Mean nearest-neighbour distance and in-plane Young's modulus across single layers

For 13 single layers, mean nearest-neighbour distance and in-plane Young's modulus were calculated with PBEsol using Quantum ESPRESSO 7.5. The results are tabulated below.

\begin{tabular}{lrr}
\hline
crystal & mean nearest-neighbour distance (Å) & in-plane Young's modulus (N/m) \\
\hline
Tl2Se & 2.99 & 10 \\
PbCl2 & 2.89 & 16 \\
Ag2O & 2.28 & 30 \\
ZnBr2 & 2.60 & 35 \\
Zn2PI & 2.39 & 61 \\
ZrSe2 & 2.67 & 64 \\
SnS2 & 2.57 & 71 \\
WMoSe4 & 2.52 & 119 \\
SnO2 & 2.10 & 123 \\
MoSeS & 2.43 & 124 \\
GaBCO & 1.75 & 241 \\
BN & 1.45 & 277 \\
C & 1.42 & 345 \\
\hline
\end{tabular}

The largest mean nearest-neighbour distance is found for Tl2Se and the smallest mean nearest-neighbour distance for C, at 2.99 Å and 1.42 Å. Where the in-plane Young's modulus is higher, the mean nearest-neighbour distance is mostly smaller. The trend does not hold for SnS2 and Ag2O. With 71 N/m against 30 N/m, the in-plane Young's modulus of SnS2 is higher, while its mean nearest-neighbour distance, 2.57 Å against 2.28 Å, is larger.